Each row gives maximum shift of a host atom, gap between filled and empty levels and outward shift of the neighbours for one of 14 point defects in crystals that contain lead. The values come from LDA calculations in CP2K 2026.2.

| crystal | crystal structure | defect | max. shift of a host atom (Å) | gap between filled and empty levels (eV) | mean outward shift of neighbours (Å) |
|---|---|---|---|---|---|
| CaTi2PbO6 | P4mm | Pb-on-Ti antisite (site 1 of 2), cell of 40 atoms | 0.124 | 1.938 | 0.10 |
| Pb4Te3Se | R-3m | Se-on-Te antisite (site 2 of 2), cell of 32 atoms | 0.104 | 0.248 | −0.10 |
| CdPbSeS | R3m | Se vacancy, cell of 27 atoms | 0.240 | 0.043 | −0.03 |
| Pb2TeSe | C2/m | Pb vacancy (next to 2 Se and 4 Te), cell of 23 atoms | 0.281 | 0.000 | −0.05 |
| Pb2SeS | R-3m | Se-on-S antisite, cell of 28 atoms | 0.055 | 0.016 | 0.05 |
| SnPbTe2 | R-3m | Sn-on-Pb antisite, cell of 28 atoms | 0.038 | 0.131 | −0.04 |
| SnPbO2 | P4/nmm | Sn-on-Pb antisite, +1.6% biaxial strain in the (001) plane, cell of 32 atoms | 0.070 | 0.761 | −0.07 |
| Pb4SeS3 | Pm-3m | Se-on-S antisite, cell of 32 atoms | 0.045 | 0.070 | 0.04 |
| Pb4TeSeS2 | C2/m | Te vacancy, cell of 31 atoms | 0.185 | 0.205 | −0.14 |
| Pb5Te4Se | I4/mmm | Pb-on-Te antisite (site 2 of 2), cell of 30 atoms | 0.208 | 0.000 | −0.03 |
| Pb5TeS4 | I4/m | Te-on-S antisite, cell of 30 atoms | 0.190 | 0.031 | 0.15 |
| PbTe | I4/mmm | Pb vacancy, +1% biaxial strain in the (001) plane, cell of 31 atoms | 0.074 | 0.000 | 0.05 |
| Ti2SnPb3O9 | Cm | Pb vacancy (3-fold site), cell of 44 atoms | 0.463 | 0.442 | 0.17 |
| Pb5TeSe4 | R-3m | Se-on-Pb antisite (site 1 of 3), cell of 30 atoms | 0.341 | 0.057 | −0.08 |

In this table the maximum shift of a host atom and the gap between filled and empty levels show no clear relation. Mean gap between filled and empty levels: 1.047 eV for the 3 crystals that contain oxygen, 0.073 eV for the rest.